## The densities of states near the Fermi level of crystals that contain indium from calculation

Here we turn to 9 crystals that contain indium. Their densities of states near the Fermi level, as listed in the table, come from calculations with vdW-DF-cx performed in SIESTA 5.4.2. Geometries were taken from an earlier relaxation with r2SCAN. Strictly speaking, the mean atomic mass is not an outcome of the calculations but a consequence of the composition given by the formula.

| crystal | DOS within 0.2 eV of the Fermi level (states/eV per atom) | mean atomic mass (u) |
|---|---|---|
| LuInN2 (P4/mmm) | 0.04 | 79.5 |
| Sc2InB2N5 (Immm) | 0.11 | 29.6 |
| In3BP2N2 (P-4m2) | 0.11 | 55.7 |
| In2GeTe2S2 (I-4m2) | 0.33 | 88.8 |
| AlGaInAs3 (I4mm) | 0.33 | 72.7 |
| InCu3Ag2Sn2 (Pm) | 0.34 | 94.8 |
| LaInN2 (P4/mmm) | 0.35 | 70.4 |
| In2Ag (I4/mcm) | 0.40 | 112.5 |
| AlGaInSb3 (I4mm) | 0.48 | 96.1 |

Where the mean atomic mass is higher, the density of states near the Fermi level is usually higher too. A comparison of In2GeTe2S2 with LaInN2 runs the other way. With 88.8 u against 70.4 u, the mean atomic mass of In2GeTe2S2 is higher, while its density of states near the Fermi level, 0.33 states/eV per atom against 0.35 states/eV per atom, is lower. The density of states near the Fermi level ranges from 0.04 states/eV per atom for LuInN2 to 0.48 states/eV per atom for AlGaInSb3.